The table lists the electron affinity and band gap of 11 films with (11-20) faces that contain carbon, calculated with PBE in GPAW 26.7.0.

| crystal | crystal structure | film | electron affinity (eV) | band gap (eV) |
|---|---|---|---|---|
| SiSnC2(11-20) | P6_3mc | 5.0 Å | 4.54 | 0.151 |
| Al2CO(11-20) | P-6m2 | 8.7 Å | 2.87 | 2.244 |
| Ge3C(11-20) | – | 7 Å, Ge at the surface | 4.28 | 0.200 |
| In2CO(11-20) | P3m1 | 3.7 Å | 4.80 | 0.348 |
| Si3Ge2SnC2(11-20) | P3m1 | 3.6 Å | 3.92 | 0.745 |
| CaCN2(11-20) | R-3m | 7.4 Å | 1.67 | 2.985 |
| SnC(11-20) | wurtzite | 5.4 Å, H-capped | 2.08 | 2.934 |
| TiSi3C4(11-20) | P3m1 | 6.3 Å | 3.81 | 1.095 |
| Si2GeC(11-20) | P3m1 | 7.0 Å | 4.36 | 0.242 |
| Al2CS(11-20) | P3m1 | 6.9 Å | 3.38 | 1.514 |
| BaCO3(11-20) | R3m | 5.4 Å | 1.31 | 3.953 |

In most cases, the larger the band gap, the smaller the electron affinity. Exceptions exist. One is In2CO(11-20), whose band gap of 0.348 eV is larger than the 0.200 eV of Ge3C(11-20), while its electron affinity of 4.80 eV is larger than the 4.28 eV of Ge3C(11-20).